### A table of lattice parameter a, density and elastic constant C11 for crystals with the zinc-blende structure

This table lists the lattice parameter a, density and elastic constant C11 of 11 crystals with the zinc-blende structure. The values were calculated with PET-OMat-S in UPET 0.3.1. The calculations did not produce the mean atomic mass. It was worked out from the formula.

```
crystal	a (Å)	density (g/cm³)	C11 (GPa)	mean atomic mass (u)
GePb	6.449	6.9	54.80	139.9
InAs	6.192	5.3	72.17	94.9
MgSe	5.999	3.2	57.52	51.6
GaAs	5.755	5.0	95.17	72.3
AlAs	5.733	3.6	103.61	51.0
HfC	5.035	9.9	194.56	95.3
CuF	4.853	4.8	63.83	41.3
BAs	4.818	5.1	257.29	42.9
ZnO	4.629	5.5	156.91	40.7
GaN	4.548	5.9	252.91	41.9
SiC	4.376	3.2	384.23	20.0
```

Crystals with a larger lattice parameter a tend to have a lower elastic constant C11. This is a general trend and not a strict rule. The trend does not hold for GaAs and CuF. GaAs has a lattice parameter a of 5.755 Å, while CuF has 4.853 Å. However, GaAs has an elastic constant C11 of 95.17 GPa, which is higher than the 63.83 GPa of CuF.